# Crystals that contain silver: calculated densities of states near the Fermi level

I ran TPSS calculations in Quantum ESPRESSO 7.5 for 6 crystals that contain silver, and the table gives the densities of states near the Fermi level that came out of them. For the structures themselves I relied on a prior relaxation with r2SCAN. The mean atomic mass is not a result of the calculations. It follows from the formula.

| crystal | DOS within 0.2 eV of the Fermi level (states/eV per atom) | mean atomic mass (u) |
|---|---|---|
| Li2AgP (P6_3/mmc) | 0.070 | 38 |
| TiAg (P4/nmm) | 0.477 | 78 |
| ZrAg (R-3m) | 1.063 | 100 |
| ZrAg (P4/nmm) | 0.569 | 100 |
| ZrAg (CsCl type) | 1.549 | 100 |
| TaAg3 (Cu3Au type) | 1.768 | 126 |

As a tendency, the density of states near the Fermi level and the mean atomic mass rise together in this table. The highest density of states near the Fermi level in the table belongs to TaAg3, at 1.768 states/eV per atom, and the lowest to Li2AgP, at 0.070 states/eV per atom.